Listed below are 10 tantalum-doped crystals. Their distance to the site's neighbours and change in volume per atom were calculated in the unnamed plane-wave code with r2SCAN.

| crystal | crystal structure | defect | mean distance to neighbours (Å) | change in volume (%) |
|---|---|---|---|---|
| Hf4TiC2N3 | R3m | Ta-doped, cell of 30 atoms | 2.2672 | -0.921 |
| ZnS | zinc blende | Ta-doped, cell of 54 atoms | 2.4133 | 0.990 |
| Ti | hcp | Ta-doped, cell of 36 atoms | 2.9111 | 0.169 |
| Ti3Au | Pm-3n | Ta-doped, cell of 32 atoms | 2.9642 | 0.266 |
| HfV2 | cubic Laves | Ta-doped, cell of 24 atoms | 2.6724 | 1.818 |
| SrTiO3 | I4/mcm | Ta-doped, cell of 40 atoms | 2.6415 | 0.254 |
| GaP | zinc blende | Ta-doped, cell of 32 atoms | 2.4279 | 1.118 |
| MoPbO4 | I4_1/a | Ta-doped, cell of 24 atoms | 1.8687 | -2.872 |
| Bi | R-3m | Ta-doped, cell of 32 atoms | 2.9834 | -3.563 |
| PbSe | rock salt | Ta-doped, cell of 32 atoms | 2.7323 | -2.120 |

Distance to the site's neighbours shows no clear dependence on change in volume per atom among these crystals. Change in volume per atom is largest for Ta-doped HfV2 (1.818 %) and smallest for Ta-doped Bi (-3.563 %).